Here we list density of states near the Fermi level, work function and mean nearest-neighbour distance for 13 films with (001) faces. The calculations used PBE and were run in the unnamed plane-wave code.

| crystal | crystal structure | film | DOS within 0.2 eV of the Fermi level (states/eV per atom) | work function (eV) | mean nearest-neighbour distance (Å) |
|---|---|---|---|---|---|
| IrWO4(001) | P2_1/c | 5.2 Å | 0.6 | 5.754 | 1.8880 |
| Ti2Nb3C5(001) | – | 11 Å, Ti at the surface | 0.4 | 3.919 | 2.1488 |
| Ti3BSe2(001) | – | 9 Å, B at the surface | 0.7 | 4.219 | 2.4148 |
| NbPS(001) | Immm | 6.0 Å | 0.5 | 5.059 | 2.4531 |
| Al6Ni2Cu4Pt3(001) | – | 13 Å, Ni at the surface | 0.3 | 4.194 | 2.4752 |
| AlCoRu(001) | – | 8 Å, Ru at the surface | 1.2 | 4.419 | 2.4882 |
| Al2Cu2Pt(001) | C2/m | 13.4 Å | 0.3 | 3.791 | 2.5114 |
| WGe(001) | P2_13 | 10.0 Å | 0.5 | 4.346 | 2.5417 |
| Mn2Ru3(001) | Immm | 13.3 Å | 1.3 | 4.293 | 2.5683 |
| Cd2Ni3Sn2(001) | C2/m | 4.9 Å | 0.7 | 4.315 | 2.5717 |
| Cu5Au(001) | P2/m | 6.4 Å | 0.4 | 4.799 | 2.5902 |
| TiCu(001) | P4/nmm | 11.8 Å | 1.1 | 4.140 | 2.5934 |
| Al(001) | fcc | 8.1 Å | 0.4 | 4.342 | 2.8574 |

The largest work function belongs to IrWO4(001) (5.754 eV). The smallest work function belongs to Al2Cu2Pt(001) (3.791 eV). In this table, the work function says little about the density of states near the Fermi level. WGe(001) and Mn2Ru3(001) are close in work function, with 4.346 eV and 4.293 eV. Still, their values of density of states near the Fermi level are far apart, 0.5 states/eV per atom and 1.3 states/eV per atom.